The data set contains 12 point defects in crystals that contain germanium. For each, the change in volume per atom, gap between filled and empty levels and distance to the site's neighbours were calculated with HSE06, using the unnamed plane-wave code.

<table>
<tr><th>crystal</th><th>crystal structure</th><th>defect</th><th>change in volume (%)</th><th>gap between filled and empty levels (eV)</th><th>mean distance to neighbours (Å)</th></tr>
<tr><td>K2Ge2Pb2O7</td><td>P-3</td><td>Cs-doped, cell of 39 atoms</td><td>2.218</td><td>4.27</td><td>3.09</td></tr>
<tr><td>In2GeTe</td><td>I-42d</td><td>Sb-doped, cell of 32 atoms</td><td>2.300</td><td>0.00</td><td>2.83</td></tr>
<tr><td>CdAg2GeTe4</td><td>I-42m</td><td>Sn-doped, cell of 32 atoms</td><td>1.290</td><td>0.57</td><td>2.77</td></tr>
<tr><td>GeTe</td><td>R3m</td><td>Ru-doped, cell of 32 atoms</td><td>−2.553</td><td>0.58</td><td>2.76</td></tr>
<tr><td>CdGeAs2</td><td>I-42d</td><td>In-doped, cell of 40 atoms</td><td>1.026</td><td>0.00</td><td>2.67</td></tr>
<tr><td>Ag2GeTeS2</td><td>Imm2</td><td>25% Cd</td><td>2.155</td><td>0.00</td><td>2.65</td></tr>
<tr><td>ZnCu2GeS4</td><td>I-42m</td><td>12.5% Cl</td><td>3.694</td><td>0.00</td><td>2.56</td></tr>
<tr><td>GeS2</td><td>I-42d</td><td>Te-doped, cell of 48 atoms</td><td>1.676</td><td>3.04</td><td>2.54</td></tr>
<tr><td>CaGe2O5</td><td>P-1</td><td>10% Se</td><td>8.672</td><td>3.26</td><td>2.38</td></tr>
<tr><td>Ge</td><td>P4_32_12</td><td>Ni-doped, cell of 48 atoms</td><td>−0.602</td><td>0.31</td><td>2.35</td></tr>
<tr><td>Cu2GeTeS2</td><td>Imm2</td><td>P-doped, cell of 30 atoms</td><td>−0.141</td><td>0.00</td><td>2.26</td></tr>
<tr><td>GeO2</td><td>P4_2/mnm</td><td>Pb-doped, cell of 24 atoms</td><td>5.930</td><td>3.03</td><td>2.08</td></tr>
</table>

Separating the 3 crystals that contain oxygen from the others gives mean values of the gap between filled and empty levels of 3.52 eV and 0.50 eV, respectively. In this table, the change in volume per atom and the gap between filled and empty levels show no clear relation.